**Computed values of substitution energy and density of states near the Fermi level across point defects in crystals that contain nickel**

Calculations with PBEsol in CP2K 2026.2 were carried out for 12 point defects in crystals that contain nickel. The table gives the resulting substitution energy and density of states near the Fermi level.

| crystal | crystal structure | defect | substitution energy (eV) | DOS within 0.4 eV of the Fermi level (states/eV per atom) |
|---|---|---|---|---|
| Co3NiSi8 | Pmmm | Cu-doped, cell of 24 atoms | 1.566 | 0.2 |
| CoNiSi4 | R-3m | In-doped, cell of 24 atoms | 1.577 | 0.2 |
| NiPdSi | Amm2 | As-doped, cell of 27 atoms | 1.232 | 0.2 |
| NiPtSi | P-62m | As-doped, cell of 27 atoms | 1.293 | 0.2 |
| CoNi2Si6 | P-3m1 | Zn-doped, cell of 36 atoms | 3.103 | 0.3 |
| NiRuSi4 | P4/mmm | Au-doped, cell of 24 atoms | 1.025 | 0.3 |
| NiRuSi2 | P4/mmm | Ir-doped, cell of 32 atoms | 0.439 | 0.4 |
| InNi3Sn2 | P6/mmm | Ga-doped, cell of 36 atoms | -0.050 | 0.5 |
| ZnNi2O4 | I4_1/a | Li-doped, cell of 28 atoms | -0.862 | 0.5 |
| Co2NiS4 | spinel | Au-doped, cell of 28 atoms | 1.318 | 0.5 |
| NiTe | NiAs type | Ga-doped, +0.5% biaxial strain in the (0001) plane, cell of 32 atoms | 0.798 | 0.6 |
| NbAlNi2 | Heusler | Zr-doped, cell of 32 atoms | -0.710 | 0.7 |

- The highest substitution energy in the table belongs to Zn-doped CoNi2Si6 (3.103 eV), the lowest to Li-doped ZnNi2O4 (-0.862 eV).
- Across the table, the density of states near the Fermi level tends to decrease as the substitution energy increases, though not in every case.
- Not every pair follows the trend, however. Zn-doped CoNi2Si6 has a higher substitution energy than As-doped NiPdSi, with 3.103 eV compared with 1.232 eV, but its density of states near the Fermi level of 0.3 states/eV per atom is higher than the 0.2 states/eV per atom of As-doped NiPdSi.
- The comparison of Au-doped Co2NiS4 with Au-doped NiRuSi4 gives a further counterexample. Here Au-doped Co2NiS4 has the higher substitution energy (1.318 eV versus 1.025 eV), and its density of states near the Fermi level, at 0.5 states/eV per atom, is nevertheless higher than the value of 0.3 states/eV per atom for Au-doped NiRuSi4.